This table covers 10 point defects in crystals that contain phosphorus. Their maximum shift of a host atom and outward shift of the neighbours come from PET-OMat-S calculations run in UPET.

| crystal | crystal structure | defect | max. shift of a host atom (Å) | mean outward shift of neighbours (Å) |
|---|---|---|---|---|
| In4Sb2AsP | Pm | In vacancy (next to 1 P and 3 Sb), cell of 31 atoms | 0.7 | -0.5 |
| AlGa2InP4 | R3m | P vacancy (next to 3 Al and 1 Ga), cell of 31 atoms | 0.3 | -0.1 |
| In2Pt10AsP | Pmmm | P-on-In antisite, cell of 28 atoms | 0.1 | 0.0 |
| Al2GaInP4 | R3m | Al vacancy (site 2 of 2), cell of 31 atoms | 0.2 | 0.0 |
| CaCo2P2 | I4/mmm | Ca vacancy, cell of 24 atoms | 0.0 | 0.0 |
| Zr2As3P | Pm | As vacancy (site 4 of 6), cell of 23 atoms | 0.2 | 0.0 |
| SiP2 | Pa-3 | Si-on-P antisite, cell of 24 atoms | 0.0 | 0.0 |
| GaIn2As2P | P3m1 | Ga-on-As antisite (next to 3 Ga and 1 In), cell of 24 atoms | 0.1 | 0.0 |
| Ga5As3P2 | R3m | As-on-Ga antisite (site 3 of 5), cell of 30 atoms | 0.1 | 0.1 |
| Al3Ga2InP6 | Cm | Ga vacancy (site 1 of 2), cell of 23 atoms | 0.9 | 0.3 |

Sorting by the maximum shift of a host atom leaves the outward shift of the neighbours without a clear pattern. A mean maximum shift of a host atom of 0.4 Å holds for the 6 crystals that contain indium. The remaining ones average 0.1 Å.